Here are the shear modulus, lattice parameter a and bulk modulus I got for 6 crystals of space group P2_1/c that contain germanium. All values were calculated in SevenNet 0.13.0 with SevenNet-0.

```
crystal	shear modulus (GPa)	a (Å)	bulk modulus (GPa)
GeSnN2	16.1	7.8559	34
Na2CuGe2O6	17.3	5.9695	36
CdGeN2	41.5	5.8813	113
NiPdGe2	20.2	7.0400	117
MgGeN2	60.9	5.5405	129
Rh2SiGe	32.6	6.4200	132
```

The shear modulus and the lattice parameter a tended to move in opposite directions: where the shear modulus was higher, the lattice parameter a was mostly smaller. NiPdGe2 and Na2CuGe2O6 did not fit this. The shear modulus of NiPdGe2 was higher (20.2 GPa against 17.3 GPa), but its lattice parameter a was larger, 7.0400 Å against 5.9695 Å. In terms of lattice parameter a, GeSnN2 was at the top with 7.8559 Å and MgGeN2 at the bottom with 5.5405 Å.